### Computed minimum direct gaps across crystals that contain lead

Here we compare minimum direct gaps for 18 crystals that contain lead. The values come from calculations with HSEsol, run in VASP. The geometry was not relaxed here. That step used r2SCAN beforehand. Mean atomic mass needs no calculation. The formula alone gives it.

| crystal | mean atomic mass (u) | minimum direct gap (eV) |
|---|---|---|
| RbPb2AsBr2 (P-6m2) | 122.4 | 0.44 |
| SrSn2PbSe6 (Imm2) | 100.6 | 0.57 |
| Cd2SnPb2Se5 (R3m) | 115.3 | 0.71 |
| Pb5Se2S3 (Immm) | 129.0 | 0.80 |
| Pb5Te2SeS2 (I4mm) | 143.4 | 0.90 |
| Pb2TeS (R-3m) | 143.5 | 0.96 |
| Pb3Te2Se (C2/m) | 159.3 | 0.98 |
| Cd2Pb3Se5 (C2/m) | 124.1 | 1.60 |
| ScNbPb2O6 (P4/mmm) | 64.8 | 2.40 |
| TaAlPb2O6 (Pmm2) | 71.8 | 2.51 |
| TaPb2BiO6 (Pmm2) | 90.0 | 2.52 |
| HfTiPb2O6 (P4/mmm) | 73.7 | 2.77 |
| ZrTi2Pb3O9 (P4/mmm) | 63.5 | 2.92 |
| LaNbPb2O6 (Pmm2) | 74.2 | 2.96 |
| ZrTiPb2O6 (Pmm2) | 64.9 | 3.57 |
| CsPbBr3 (Pnma) | 116.0 | 3.77 |
| CaZr2PbO6 (Cmmm) | 52.6 | 4.09 |
| Sr2ZrPbO6 (Fm-3m) | 57.0 | 4.21 |

Minimum direct gap and mean atomic mass tend to move in opposite directions. Where the minimum direct gap is larger, the mean atomic mass is mostly lower. Take CsPbBr3 and ScNbPb2O6. CsPbBr3 has the larger minimum direct gap, 3.77 eV against 2.40 eV. But its mean atomic mass is higher, 116.0 u against 64.8 u. At the top of the range is Sr2ZrPbO6, with the largest minimum direct gap: 4.21 eV. At the bottom is RbPb2AsBr2, with 0.44 eV.